## Results for crystals of two elements: estimated Vickers hardness, maximum zone-centre phonon frequency without LO shift, bulk modulus and Poisson's ratio

Here are 11 crystals of two elements with their estimated Vickers hardness, maximum zone-centre phonon frequency without LO shift, bulk modulus and Poisson's ratio, calculated with MACE-MPA-0+D3(BJ) using MACE.

```
crystal             estimated Vickers hardness (GPa)  max. phonon at Γ, no LO shift (cm⁻¹)  bulk modulus (GPa)  Poisson's ratio
InSb (wurtzite)                                  2.7                                182.12                  44            0.324
GaSb (zinc blende)                               3.9                                209.60                  54            0.297
GaSb (wurtzite)                                  4.1                                214.03                  56            0.291
GaAs (wurtzite)                                  5.2                                256.02                  76            0.303
GaAs (zinc blende)                               5.5                                258.64                  74            0.287
AlSb (zinc blende)                               3.8                                291.09                  62            0.319
AlSb (wurtzite)                                  3.7                                294.37                  59            0.318
AlAs (zinc blende)                               5.3                                340.99                  91            0.329
BSb (zinc blende)                                8.6                                462.32                 140            0.322
GaN (wurtzite)                                  15.1                                670.54                 162            0.244
Sn3N4 (P6_3/m)                                   5.5                                730.12                 139            0.381
```

For these crystals, the maximum zone-centre phonon frequency without LO shift does not follow the Poisson's ratio in any obvious way.